### Films that contain calcium: mean nearest-neighbour distance and band gap

We report here the mean nearest-neighbour distance and band gap of 9 films that contain calcium, each calculated with PBE in Quantum ESPRESSO.

```
crystal            crystal structure    film  mean nearest-neighbour distance (Å)  band gap (eV)
CaB6(110)                      Pm-3m   5.9 Å                                 1.84           0.00
CaCu2Si2(100)                 I4/mmm   4.1 Å                                 2.46           0.00
K5Ca2Bi3(100)                 I4/mmm   5.7 Å                                 3.43           0.34
CaSi2(11-20)               CdI2 type   7.8 Å                                 2.65           0.00
Ca2Zn2SeS3(11-20)               P3m1   8.3 Å                                 2.46           2.37
CaZnCd(010)                     Ima2  16.0 Å                                 2.85           0.00
Ca2Ag7(001)                     Cmcm   7.1 Å                                 2.94           0.00
Ca2PI(11-20)                    R-3m  12.9 Å                                 2.91           1.52
SrCaCu2Sb2(11-20)              P-3m1   9.0 Å                                 2.79           0.39
```

K5Ca2Bi3(100) shows the largest mean nearest-neighbour distance in the set, 3.43 Å, and CaB6(110) the smallest, 1.84 Å. Within this set, the mean nearest-neighbour distance shows no evident dependence on the band gap.